Density, lattice parameter c and volume per atom of crystals of the WC type

For each of 11 crystals of the WC type, the density, lattice parameter c and volume per atom were calculated using rev-vdW-DF2 as implemented in CP2K, and the results are collected in the following table.

| crystal | density (g/cm³) | c (Å) | volume per atom (Å³) |
|---|---|---|---|
| RuMo | 11.11 | 4.439 | 14.721 |
| TaN | 15.06 | 2.883 | 10.747 |
| NbN | 8.09 | 2.887 | 10.971 |
| WN | 16.12 | 2.898 | 10.192 |
| PtRu | 16.76 | 4.418 | 14.674 |
| SiC | 3.64 | 2.571 | 9.135 |
| InN | 7.83 | 2.957 | 13.659 |
| MoN | 8.93 | 2.862 | 10.219 |
| ScN | 4.19 | 2.817 | 11.671 |
| WC | 15.65 | 2.837 | 10.391 |
| TiTa | 10.69 | 4.872 | 17.771 |

TiTa shows the largest volume per atom of all entries, 17.771 Å³. At the other end of the range lies SiC, with 9.135 Å³. In most cases, a crystal whose volume per atom is larger also has a lattice parameter c that is larger. A comparison of ScN and WN runs against this tendency. ScN has the larger volume per atom of the two (11.671 Å³ against 10.192 Å³), while its lattice parameter c (2.817 Å) is smaller than that of WN (2.898 Å).